Calculated minimum direct gap and formation energy for crystals of space group Immm

For 14 crystals of space group Immm, the minimum direct gap and formation energy were calculated with r2SCAN using VASP, and the results are collected in the table below. Mean atomic masses are included for reference. They are fixed by the composition and do not come from the calculations.

```
crystal	minimum direct gap (eV)	mean atomic mass (u)	formation energy (eV/atom)
Lu2TaNbO8	2.84	63	-3.39
ZrSi2O6	2.73	27	-2.41
ScAl2N3	2.71	23	-1.63
ZrTi3O8	2.51	30	-3.43
Zr4TiO10	2.31	38	-3.60
ScGa2N3	2.20	38	-0.84
Sc2Ga2InN5	2.02	41	-0.88
CaS2	1.98	35	-1.49
ScIn2N3	1.75	53	-0.67
MgPb2S3	1.63	89	-0.94
ZnPb2S3	1.48	96	-0.60
Sc4InN5	1.22	36	-1.74
Hf2TeN2	1.19	103	-1.72
SnPb2Se3	0.20	128	-0.59
```

The largest minimum direct gap in the table belongs to Lu2TaNbO8 (2.84 eV). The smallest minimum direct gap belongs to SnPb2Se3 (0.20 eV). The minimum direct gap and the mean atomic mass broadly move in opposite directions: entries whose minimum direct gap is larger mostly have a mean atomic mass that is lower. One departure from the trend involves Lu2TaNbO8 and CaS2. The minimum direct gap is 2.84 eV for Lu2TaNbO8 and 1.98 eV for CaS2, whereas the mean atomic mass is 63 u and 35 u respectively, so the mean atomic mass of Lu2TaNbO8 is higher despite its larger minimum direct gap. In the series ScAl2N3 2.71 eV, ScGa2N3 2.20 eV, ScIn2N3 1.75 eV, where one element is swapped for the next one down its group, every step brings a drop in the minimum direct gap. If the table is divided according to whether the crystals contain lead, the 3 that do have a mean minimum direct gap of 1.10 eV and the rest 2.13 eV.